# A worked example: ionisation energy, electron affinity and band gap in films with (110) faces

We calculated the ionisation energy, electron affinity and band gap of 9 films with (110) faces with PBE, running the calculations in CP2K. The table gathers the results. The structures used here were relaxed beforehand with r2SCAN, another method.

| crystal | crystal structure | film | ionisation energy (eV) | electron affinity (eV) | band gap (eV) |
|---|---|---|---|---|---|
| ZrCoBi(110) | half-Heusler | 4.4 Å | 3.913 | 3.7 | 0.19 |
| Ge(110) | diamond | 18.3 Å, H-capped | 4.243 | 3.8 | 0.42 |
| GaCuS2(110) | I-42d | 7.5 Å | 5.326 | 3.9 | 1.46 |
| LiMgAs(110) | half-Heusler | 8.8 Å | 4.700 | 3.2 | 1.52 |
| Rb2Se(110) | antifluorite | 11.5 Å | 3.288 | 1.7 | 1.55 |
| SiO2(110) | C222_1 | 13.2 Å | 6.299 | 4.6 | 1.70 |
| InAgS2(110) | I-42d | 4.2 Å | 6.068 | 4.0 | 2.08 |
| SiGeO4(110) | I4_1md | 4.3 Å | 8.896 | 5.7 | 3.21 |
| RbBr(110) | rock salt | 12.4 Å | 5.371 | 1.7 | 3.66 |

There is a tendency here, though not a strict law. A larger electron affinity generally goes with a higher ionisation energy. The trend breaks for Ge(110) and RbBr(110): Ge(110) has a larger electron affinity (3.8 eV, against 1.7 eV for RbBr(110)), but the ionisation energy of Ge(110) is lower, at 4.243 eV against 5.371 eV.